### Results for crystals of space group R3m that contain sulfur: band gap and formation energy

Below are 8 crystals of space group R3m that contain sulfur with their band gap and formation energy. All values were calculated with PBE using SIESTA 5.4.2.

| crystal | band gap (eV) | formation energy (eV/atom) |
|---|---|---|
| BaMgSO | 2.51 | -2.01 |
| In2CS | 0.00 | 0.23 |
| CdCuS2 | 0.00 | -0.32 |
| Zn4Te2SeS | 0.51 | -0.51 |
| SrMgSO | 2.20 | -2.13 |
| CaMgSO | 2.09 | -2.21 |
| Hg5Te2Se2S | 0.00 | -0.28 |
| InCuSeS | 0.00 | -0.40 |

On the whole, a higher formation energy goes along with a smaller band gap in this table. BaMgSO and CaMgSO go against the trend. With -2.01 eV/atom against -2.21 eV/atom, BaMgSO has the higher formation energy, yet its band gap of 2.51 eV is larger than the 2.09 eV of CaMgSO. The series CaMgSO 2.09 eV, SrMgSO 2.20 eV, BaMgSO 2.51 eV swaps one element for the next one down its group, and each time the band gap goes up. On average, the band gap is 2.27 eV for the 3 crystals that contain oxygen and 0.10 eV for the rest.

Not all of these crystals are necessarily possible to make. Calculations of this kind can't tell, and some of them exist only on paper.